Calculated values (SevenNet-l3i5+D3(BJ), SevenNet) of the Poisson's ratio and elastic constant C12 are listed for 12 crystals that contain selenium.

| crystal | Poisson's ratio | C12 (GPa) |
|---|---|---|
| ZnSnSe2 (R3m) | 0.3632 | 27 |
| BiSbTeSe2 (R-3m) | 0.2902 | 27 |
| Bi8Se9 (R-3m) | 0.3240 | 29 |
| LiGaSe2 (I-42d) | 0.3255 | 29 |
| Zr2Se3S (P3m1) | 0.2704 | 31 |
| TiSnSe2S2 (P3m1) | 0.3026 | 39 |
| BeCd3Te2Se2 (P3m1) | 0.3749 | 40 |
| Zn5TeSe2S2 (I-4m2) | 0.3519 | 40 |
| Mg3Cd3Se5S (P3m1) | 0.3699 | 44 |
| ZnHgSe2 (P6_3mc) | 0.3735 | 44 |
| Ba2Hf7Se16 (R-3) | 0.3227 | 45 |
| Mo4SeS7 (P3m1) | 0.3145 | 82 |

There is no clear relation between the elastic constant C12 and the Poisson's ratio of these crystals.